## Calculated volume per atom and formation energy for crystals of space group Cmcm

The table below lists the volume per atom and formation energy of 17 crystals of space group Cmcm, calculated with PBE in VASP. The mean atomic mass is determined by the formula and does not depend on the calculations. PBE usually gives volumes slightly larger than measured, and so densities slightly too low.

| crystal | volume per atom (Å³) | mean atomic mass (u) | formation energy (eV/atom) |
|---|---|---|---|
| TbNiPb4 | 26.6 | 174.40 | -0.09 |
| BaPb | 42.4 | 172.26 | -0.61 |
| Cs3NiPb4 | 41.4 | 160.78 | -0.09 |
| La3CoNi2Hg | 22.2 | 113.38 | -0.28 |
| KAu2Br3 | 41.7 | 112.12 | -0.66 |
| K2AuSb | 35.2 | 99.23 | -0.52 |
| CsHoCoSe3 | 30.2 | 98.95 | -1.43 |
| ErGa4Ni | 17.1 | 84.14 | -0.52 |
| Dy2Ga9Co3 | 15.8 | 80.66 | -0.48 |
| Li5Ta3Cr3 | 16.0 | 66.69 | 0.55 |
| Ho3FeB7 | 11.2 | 56.94 | -0.62 |
| ErMn2Al8Ga2 | 15.9 | 48.65 | -0.27 |
| Mg4InFe | 20.8 | 44.65 | 0.14 |
| Al2Ga | 17.1 | 41.23 | 0.03 |
| Sc3Mn2Si3 | 16.4 | 41.12 | -0.67 |
| Sc2Al3Ni4C3 | 12.2 | 36.81 | -0.20 |
| Mn3FeB3 | 8.7 | 36.16 | -0.36 |

At the top of the range for formation energy is Li5Ta3Cr3, with 0.55 eV/atom. At the bottom is CsHoCoSe3, with -1.43 eV/atom. Knowing the volume per atom of a crystal in this table tells us little about its formation energy. Compare Li5Ta3Cr3 and ErMn2Al8Ga2. Their volumes per atom are close, 16.0 Å³ and 15.9 Å³, yet their formation energies are not: 0.55 eV/atom for Li5Ta3Cr3 against -0.27 eV/atom for ErMn2Al8Ga2.